We consider 6 crystals that contain chlorine. Their elastic constant C12, band gap and Young's modulus, given in the table, are results of PBEsol calculations carried out in GPAW 26.7.0.

```
crystal              C12 (GPa)  band gap (eV)  Young's modulus (GPa)
LiCl (zinc blende)          24           5.82                   20.4
CsCuICl (P4/mmm)            12           0.35                   15.3
Ca2PCl (R-3m)               26           1.34                   59.2
Cs2LiInCl6 (P4/mmm)         15           1.00                   32.9
Li2CdCl4 (spinel)           31           3.61                   29.1
CsSr2AsCl2 (P-6m2)          22           0.47                   34.0
```

On the whole, crystals with a higher elastic constant C12 also have a larger band gap. Consider, as a counterexample, Ca2PCl and LiCl. The elastic constant C12 is 26 GPa for Ca2PCl and 24 GPa for LiCl, whereas the band gap is 1.34 eV and 5.82 eV, so the band gap of Ca2PCl is smaller despite its higher elastic constant C12.